# Formation energy and lattice parameter b of crystals of space group Pmc2_1 that contain antimony

Below, the table shows the formation energy and lattice parameter b of 10 crystals of space group Pmc2_1 that contain antimony, as we calculate them with PBE in VASP 6.6.1.

| crystal | formation energy (eV/atom) | b (Å) |
|---|---|---|
| GaInSb2 | −0.120 | 7.855 |
| GaAlSb2 | −0.144 | 7.579 |
| CaCoSb | −0.475 | 7.440 |
| HfFeSb | −0.332 | 7.368 |
| Al2SbAs | −0.298 | 7.304 |
| Ga2SbAs | −0.221 | 7.301 |
| Fe3CuSbP | 0.041 | 7.238 |
| Ga2SbP | −0.232 | 7.149 |
| AlGaSbN | −0.193 | 6.994 |
| AgSbO2 | −0.776 | 5.539 |

The formation energy ranges from −0.776 eV/atom for AgSbO2 up to 0.041 eV/atom for Fe3CuSbP. For this set of crystals, knowing the formation energy tells us little about the lattice parameter b.